# Electronic permittivity, band gap and effective electron mass of crystals that contain oxygen

Below are 8 crystals that contain oxygen. For each, the electronic permittivity, band gap and effective electron mass are given. The values come from r2SCAN+D4 calculations in the unnamed code. The atomic positions and cells were relaxed with r2SCAN before this step.

| crystal | structure | electronic relative permittivity | band gap (eV) | electron mass (mₑ) |
|---|---|---|---|---|
| BiBrO | Pnma | 5.75 | 3.1 | 0.593 |
| MgZn4O5 | C2/m | 4.34 | 2.1 | 0.246 |
| Ba2Ag2O3 | C2/m | 4.24 | 2.1 | 0.721 |
| Ba2CuAgO3 | Cm | 4.24 | 1.9 | 0.836 |
| Ba2Cu2O3 | C2/m | 4.21 | 2.2 | 0.927 |
| SrTe2O6 | Cmcm | 4.11 | 2.6 | 1.161 |
| MgZnO2 | P3m1 | 3.74 | 3.0 | 0.322 |
| Mg5Zn2O7 | C2/m | 3.43 | 3.7 | 0.339 |

- The largest effective electron mass belongs to SrTe2O6, at 1.161 mₑ. The smallest effective electron mass belongs to MgZn4O5, at 0.246 mₑ.
- No consistent relation between the effective electron mass and the band gap appears in this set.
- Crystals that contain zinc: 3 entries, mean effective electron mass 0.302 mₑ. All others: mean effective electron mass 0.848 mₑ.